Young's modulus, Fermi velocity and lattice parameter a for a set of crystals with the Heusler structure

For 6 crystals with the Heusler structure, the Young's modulus, Fermi velocity and lattice parameter a were calculated in VASP 6.6.1 at the r2SCAN+rVV10 level and are listed below.

| crystal | Young's modulus (GPa) | mean Fermi velocity (×10⁵ m/s) | a (Å) |
|---|---|---|---|
| TiAlRu2 | 269.66 | 3.4 | 6.046 |
| AlRu2W | 119.61 | 2.5 | 6.085 |
| Al2AuPd | 116.21 | 13.2 | 6.202 |
| Lu2MgAl | 105.17 | 4.9 | 7.149 |
| Lu2MgGa | 88.27 | 4.5 | 7.089 |
| Lu2MgIn | 75.04 | 4.2 | 7.311 |

By and large, Young's modulus decreases as lattice parameter a increases across these crystals. Compare Lu2MgAl with Lu2MgGa. The lattice parameter a of Lu2MgAl is larger (7.149 Å against 7.089 Å), yet its Young's modulus (105.17 GPa) is higher than that of Lu2MgGa (88.27 GPa). With a lattice parameter a of 6.046 Å for TiAlRu2 and 6.085 Å for AlRu2W, the two are close in lattice parameter a. Their Young's moduli, 269.66 GPa and 119.61 GPa, are not.